Crystals that contain chlorine and their calculated minimum direct gap, effective hole mass and effective electron mass

For 10 crystals that contain chlorine we calculated the minimum direct gap, effective hole mass and effective electron mass with PW91 in FLEUR, and the table collects the results. These calculations use structures that were relaxed with a different method, PBEsol. The mean atomic mass is just the formula's atomic masses averaged, so it is not an output of the calculations.

```
crystal	minimum direct gap (eV)	hole mass (mₑ)	electron mass (mₑ)	mean atomic mass (u)
KPb2PCl2 (P-6m2)	0.6	0.6	0.574	92.56
Bi2SeCl2O (P-4m2)	1.5	0.6	0.288	97.31
MgAg6Cl8 (Fm-3m)	1.1	0.7	0.287	63.67
BaSnNCl (R3m)	1.6	0.8	0.362	76.37
CuCl (wurtzite)	0.7	0.9	0.231	49.50
KTlCl2 (P-3m1)	3.7	1.2	0.448	78.59
NaCl (rock salt)	5.2	1.3	0.400	29.22
BaNa4S2Cl2 (P4/mmm)	2.5	1.4	0.377	40.48
K2BrCl (P4/mmm)	4.8	1.4	0.409	48.39
RbCl (rock salt)	5.1	1.7	0.426	60.46
```

Roughly speaking, the crystals that have the larger minimum direct gap are also the ones with the larger effective hole mass, though there are exceptions. Not every pair fits. For Bi2SeCl2O the minimum direct gap is 1.5 eV and for CuCl it is 0.7 eV, so Bi2SeCl2O is ahead there. Its effective hole mass, however, is smaller: 0.6 mₑ for Bi2SeCl2O, 0.9 mₑ for CuCl.